**Density and volume per atom for a set of crystals of the Cu3Au type that contain osmium**

For 13 crystals of the Cu3Au type that contain osmium, we calculated density and volume per atom with PBE, using the unnamed code. The results are given in the following table. The mean atomic mass requires no calculation of the crystal. It is obtained from the formula alone.

```
crystal  mean atomic mass (u)  density (g/cm³)  volume per atom (Å³)
AuOs3                  191.91             21.2                 15.03
HgOs3                  192.82             20.4                 15.66
TlOs3                  193.77             19.8                 16.23
PdOs3                  169.28             19.5                 14.44
Os3Mo                  166.66             18.9                 14.66
BeOs3                  144.93             18.0                 13.38
AlOs3                  149.42             17.3                 14.38
CsOs3                  175.90             16.7                 17.44
LaOs3                  177.40             16.5                 17.83
CaOs3                  152.69             15.6                 16.29
OsBi3                  204.29             13.3                 25.50
Ag3Os                  128.46             12.7                 16.81
Ba3Os                  150.56              7.4                 33.82
```

- The highest density in the table belongs to AuOs3, at 21.2 g/cm³, and the lowest to Ba3Os, at 7.4 g/cm³.
- When the crystals are compared pairwise, the one with the larger volume per atom mostly has the lower density.
- An exception is found in AuOs3 and BeOs3. The volume per atom is 15.03 Å³ for AuOs3 and 13.38 Å³ for BeOs3, so AuOs3 has the larger volume per atom, while its density, 21.2 g/cm³, is higher than that of BeOs3, 18.0 g/cm³.
- AuOs3 has the larger volume per atom, yet it is denser than BeOs3. The explanation is the mean atomic mass: 191.91 u for AuOs3 and 144.93 u for BeOs3. Dividing mass by volume, the heavier atoms of AuOs3 give it the higher density.
- The same kind of deviation is seen between HgOs3 and AlOs3. The volume per atom of HgOs3 is larger than that of AlOs3 (15.66 Å³ and 14.38 Å³), and yet the density of HgOs3 is higher, at 20.4 g/cm³ against 17.3 g/cm³.
- HgOs3 is denser than AlOs3 even though its volume per atom is larger. The reason is that its atoms are heavier on average, at 192.82 u against 149.42 u, and density is the mean atomic mass divided by the volume per atom.